### Calculated change in volume per atom and distance to the site's neighbours of gallium-doped crystals

The table below lists the change in volume per atom and distance to the site's neighbours of 13 gallium-doped crystals, which I calculated with GFN1-xTB in tblite.

| crystal | crystal structure | defect | change in volume (%) | mean distance to neighbours (Å) |
|---|---|---|---|---|
| GeSn | R-3m | Ga-doped, cell of 28 atoms | -1.0 | 2.5594 |
| Ge11Sn5 | Pmm2 | Ga-doped, cell of 32 atoms | -0.5 | 2.5545 |
| Si5Ge6Sn | P3m1 | Ga-doped, cell of 36 atoms | 0.5 | 2.5197 |
| SiGe3 | P3m1 | Ga-doped, cell of 32 atoms | 0.7 | 2.5100 |
| Si2Ge3Sn | Cm | Ga-doped, cell of 24 atoms | -0.7 | 2.5078 |
| Si2GeSn | P-4m2 | Ga-doped, cell of 32 atoms | 0.8 | 2.4910 |
| Al6As5P | Cm | Ga-doped, cell of 36 atoms | 0.4 | 2.4810 |
| AlP | zinc blende | Ga-doped, cell of 32 atoms | 0.1 | 2.4722 |
| SiSn | zinc blende | Ga-doped, cell of 32 atoms | -1.0 | 2.4713 |
| Al3AsP2 | P3m1 | Ga-doped, cell of 24 atoms | 0.3 | 2.4673 |
| Al2AsP | Cm | Ga-doped, −3.6% biaxial strain in the (11-20) plane, cell of 36 atoms | 0.2 | 2.4371 |
| TiN | rock salt | Ga-doped, cell of 32 atoms | -2.1 | 2.1275 |
| C | I4_1/amd | Ga-doped, −1% biaxial strain in the (001) plane, cell of 32 atoms | 3.7 | 1.8260 |

- The distances to the site's neighbours show no clear dependence on the changes in volume per atom in this table.
- Separating the 6 crystals that contain germanium from the rest gives mean distances to the site's neighbours of 2.5237 Å and 2.3261 Å, respectively.
- The smallest distance to the site's neighbours in this set is that of Ga-doped C (1.8260 Å), and the largest is that of Ga-doped GeSn (2.5594 Å).